**Calculated lattice parameter c and volume per atom of crystals of space group C2/c**

For 6 crystals of space group C2/c, the lattice parameter c and volume per atom were calculated with AM05 using SIESTA, and the results are given below.

| crystal | c (Å) | volume per atom (Å³) |
|---|---|---|
| InCuW2O8 | 4.980 | 11.61 |
| NaTiAgO3 | 5.211 | 13.44 |
| KNaTiO3 | 5.459 | 14.52 |
| NaBiO2 | 6.029 | 15.26 |
| RbBiO2 | 6.127 | 21.77 |
| KSbS2 | 6.967 | 30.72 |

The lattice parameter c ranges from 4.980 Å for InCuW2O8 to 6.967 Å for KSbS2. The order of the crystals by lattice parameter c is identical to their order by volume per atom.